Point defects in crystals that contain tantalum: defect formation energy and maximum shift of a host atom

This entry collects 9 point defects in crystals that contain tantalum. For each one I list the defect formation energy and maximum shift of a host atom, calculated in SevenNet at the SevenNet-l3i5 level.

| crystal | crystal structure | defect | defect formation energy (eV) | max. shift of a host atom (Å) |
|---|---|---|---|---|
| Ta3NbO10 | Amm2 | Ta vacancy (site 3 of 3), cell of 27 atoms | 17.90 | 0.4 |
| Sr2TaAlO6 | Fm-3m | Sr-on-Ta antisite, cell of 40 atoms | 10.21 | 0.5 |
| TaNO | P2_1/c | O vacancy, cell of 23 atoms | 5.59 | 0.2 |
| Ta3CN2 | Pmm2 | Ta vacancy (site 3 of 4), cell of 23 atoms | 4.38 | 0.1 |
| TaW3Si7Ge | Cm | W vacancy (site 2 of 3), cell of 35 atoms | 2.97 | 0.0 |
| LuTaO4 | P2/c | O interstitial, cell of 25 atoms | 1.92 | 0.6 |
| TiTaPb2O6 | P4/mmm | Ti interstitial, cell of 31 atoms | 1.58 | 0.7 |
| TaNbO5 | Amm2 | Nb interstitial, +1% biaxial strain in the (001) plane, cell of 29 atoms | 1.54 | 0.7 |
| TaW2 | Fmmm | W-on-Ta antisite, −1.2% biaxial strain in the (001) plane, cell of 36 atoms | 0.09 | 0.0 |

There is no clear trend linking the maximum shift of a host atom to the defect formation energy across these rows. I get the lowest defect formation energy for the W-on-Ta antisite in TaW2 (0.09 eV) and the highest defect formation energy for the Ta vacancy in Ta3NbO10 (17.90 eV).

Defect energies are for neutral defects, with atoms exchanged with the pure elements.